**Effective electron mass and effective hole mass for a set of crystals of three elements**

Calculated with PBE in VASP, the effective electron mass and effective hole mass of 14 crystals of three elements are collected in the table below. The column for mean atomic mass follows from each formula and is not an output of the calculations.

| crystal | electron mass (mₑ) | hole mass (mₑ) | mean atomic mass (u) |
|---|---|---|---|
| Al3In2Sb5 (R3m) | 0.033 | 0.1 | 91.94 |
| Zn5Hg3S8 (P3m1) | 0.089 | 0.3 | 74.07 |
| Cd5HgS6 (Cm) | 0.091 | 0.2 | 79.58 |
| Pb3SeS2 (Cmmm) | 0.163 | 0.1 | 127.45 |
| In2TeSe (Pmn2_1) | 0.194 | 0.6 | 109.05 |
| Ga3B2P5 (R3m) | 0.348 | 0.2 | 38.57 |
| Cd2SO4 (P2/c) | 0.365 | 0.6 | 45.84 |
| PtSnSe4 (Imma) | 0.377 | 0.6 | 104.95 |
| Rb2LiAu3 (P-3m1) | 0.439 | 0.6 | 128.13 |
| Cs3KSe6 (Cm) | 0.499 | 2.2 | 91.17 |
| Zr3HfS8 (P1) | 0.662 | 0.5 | 59.05 |
| HfTiO4 (Pmn2_1) | 1.091 | 2.1 | 48.39 |
| TaCu3Se4 (P-43m) | 1.109 | 0.7 | 85.93 |
| Lu4Ti3O12 (R-3) | 1.483 | 0.9 | 54.50 |

For the 3 entries that contain oxygen, the mean effective hole mass comes to 1.2 mₑ. For the rest it is 0.6 mₑ. Effective hole mass and effective electron mass tend to rise together here, with some exceptions.

Against the tendency, Cs3KSe6 shows a larger effective hole mass than TaCu3Se4 (2.2 mₑ vs. 0.7 mₑ), while its effective electron mass is smaller (0.499 mₑ vs. 1.109 mₑ). Another departure from the trend involves In2TeSe and Zr3HfS8. Although the effective hole mass of In2TeSe is larger (0.6 mₑ versus 0.5 mₑ), its effective electron mass of 0.194 mₑ is smaller than the value of 0.662 mₑ for Zr3HfS8.